Each row holds one of 14 films with (10-10) faces. The columns give the ionisation energy and minimum direct gap, calculated with LDA in CP2K 2026.2. The crystal structures had been relaxed with r2SCAN before these calculations.

```
crystal            crystal structure              film  ionisation energy (eV)  minimum direct gap (eV)
MgTe(10-10)                 wurtzite             4.0 Å                     6.1                     2.85
Al5GaN6(10-10)                  P31m            14.1 Å                     6.0                     3.03
Ge3Sn(10-10)                   P-3m1   7.2 Å, H-capped                     4.2                     0.65
ZrSiC2(10-10)                 P6_3mc             8.5 Å                     3.4                     0.49
AlGaInAs3(10-10)              P6_3mc             3.5 Å                     5.3                     1.52
SiC(10-10)                    P6_3mc  10.7 Å, H-capped                     4.9                     2.61
InSb(10-10)                 wurtzite            15.9 Å                     4.7                     0.29
Al2GaB3N6(10-10)                P31m            12.8 Å                     5.2                     2.65
MgS(10-10)                    P6_3mc             3.5 Å                     4.8                     1.00
Cs2MgCdBr6(10-10)              P-3m1            13.1 Å                     6.0                     3.20
MgO(10-10)                  wurtzite            14.3 Å                     5.5                     2.81
Mg3Se2S(10-10)                 P-3m1            13.1 Å                     4.6                     0.60
CsCaBr3(10-10)              P6_3/mmc             6.7 Å                     6.4                     4.30
ZnTe(10-10)                   P6_3mc             3.7 Å                     5.6                     1.93
```

Crystals with a larger minimum direct gap mostly have a higher ionisation energy as well. This is a tendency, and exceptions occur. Ge3Sn(10-10) and InSb(10-10) form an exception. The minimum direct gap of Ge3Sn(10-10) is 0.65 eV, against 0.29 eV for InSb(10-10). The ionisation energy of Ge3Sn(10-10) is 4.2 eV, which is lower than the 4.7 eV of InSb(10-10). CsCaBr3(10-10) has the largest minimum direct gap, with 4.30 eV. InSb(10-10) has the smallest, with 0.29 eV.